# Computed density, volume per atom and density of states near the Fermi level across crystals of space group P-62m

The table lists the density, volume per atom and density of states near the Fermi level of 7 crystals of space group P-62m, calculated with PBEsol in SIESTA. Mean atomic masses are taken from the formulas, while all other values are calculated.

```
crystal  mean atomic mass (u)  density (g/cm³)  volume per atom (Å³)  DOS within 0.2 eV of the Fermi level (states/eV per atom)
HfMoSi                 100.84             10.3                  16.2                                                       1.02
MnAuP                   94.29             10.0                  15.6                                                       0.84
PdReAs                 122.52             13.8                  14.7                                                       0.78
TiGaNi                  58.76              7.2                  13.5                                                       0.68
Ta2RuN3                 84.17             12.8                  10.9                                                       0.42
NbN                     53.46              7.8                  11.3                                                       0.15
TaN                     97.48             14.4                  11.3                                                       0.10
```

Where the volume per atom is larger, the density of states near the Fermi level is usually higher too. Against this tendency, TaN combines a larger volume per atom than Ta2RuN3 (11.3 Å³ against 10.9 Å³) with a density of states near the Fermi level that is lower (0.10 states/eV per atom against 0.42 states/eV per atom). The 3 crystals that contain nitrogen have a mean volume per atom of 11.2 Å³, the others a mean of 15.0 Å³. Of all entries, HfMoSi has the largest volume per atom, 16.2 Å³, and Ta2RuN3 the smallest, 10.9 Å³.